Table of lattice parameter a and minimum direct gap for crystals with the half-Heusler structure

Listed are 6 crystals with the half-Heusler structure with their lattice parameter a and minimum direct gap, each calculated with rSCAN in VASP.

| crystal | a (Å) | minimum direct gap (eV) |
|---|---|---|
| TiNF | 4.890 | 2.6 |
| HfNF | 5.112 | 4.7 |
| ZrNF | 5.173 | 4.2 |
| VCoSi | 5.377 | 1.3 |
| LiCdP | 6.093 | 1.1 |
| YPtSb | 6.585 | 0.5 |

A larger minimum direct gap mostly goes with a smaller lattice parameter a. An exception is HfNF: its minimum direct gap is larger than that of TiNF (4.7 eV against 2.6 eV), yet its lattice parameter a is larger (5.112 Å against 4.890 Å). The lattice parameter a of YPtSb, 6.585 Å, is the largest in the table, and that of TiNF, 4.890 Å, is the smallest. The lattice parameter a follows no single direction in the series TiNF 4.890 Å, ZrNF 5.173 Å, HfNF 5.112 Å, where one element moves down its group.